# Crystals of three elements compared by net spin moment per atom, degree of spin polarisation near the Fermi level and density of states near the Fermi level

We calculated the net spin moment per atom, degree of spin polarisation near the Fermi level and density of states near the Fermi level of 11 crystals of three elements with r2SCAN in VASP, and the results are listed below. The crystal structures had been relaxed beforehand with PBEsol. The mean atomic mass is included for reference and follows from the formula alone.

<table>
<tr><th>crystal</th><th>net moment per atom (μB)</th><th>degree of spin polarisation (%)</th><th>DOS within 0.2 eV of the Fermi level (states/eV per atom)</th><th>mean atomic mass (u)</th></tr>
<tr><td>Co3IrRu (I4mm)</td><td>1.20</td><td>42</td><td>1.0</td><td>94.0</td></tr>
<tr><td>NbCo4W (F-43m)</td><td>1.12</td><td>16</td><td>1.0</td><td>85.4</td></tr>
<tr><td>CoCu2Pt (Pmmm)</td><td>0.57</td><td>60</td><td>0.6</td><td>95.3</td></tr>
<tr><td>TiBO3 (R-3c)</td><td>0.20</td><td>100</td><td>0.6</td><td>21.3</td></tr>
<tr><td>MnCo2Pt5 (Cmmm)</td><td>1.10</td><td>20</td><td>0.8</td><td>143.5</td></tr>
<tr><td>CrNiAs (P-62m)</td><td>1.04</td><td>5</td><td>0.3</td><td>61.9</td></tr>
<tr><td>Hf2VO6 (P-3m1)</td><td>0.11</td><td>100</td><td>0.3</td><td>56.0</td></tr>
<tr><td>Mg4ReN4 (P-43m)</td><td>0.33</td><td>53</td><td>0.2</td><td>37.7</td></tr>
<tr><td>Co3MoGe4 (R3)</td><td>0.36</td><td>37</td><td>0.5</td><td>70.4</td></tr>
<tr><td>MnCuP (P-62m)</td><td>0.91</td><td>10</td><td>0.5</td><td>49.8</td></tr>
<tr><td>Co3Cu2Pd (P3m1)</td><td>0.97</td><td>52</td><td>0.6</td><td>68.4</td></tr>
</table>

The net spin moment per atom ranges from 0.11 μB for Hf2VO6 up to 1.20 μB for Co3IrRu. A larger net spin moment per atom mostly goes with a higher density of states near the Fermi level here, although the trend is not strict. Not every crystal fits, though. CrNiAs has a larger net spin moment per atom than TiBO3 (1.04 μB against 0.20 μB), yet a lower density of states near the Fermi level (0.3 states/eV per atom against 0.6 states/eV per atom). If we split the table, the 6 crystals that contain cobalt come to a mean net spin moment per atom of 0.89 μB, against 0.52 μB for all others.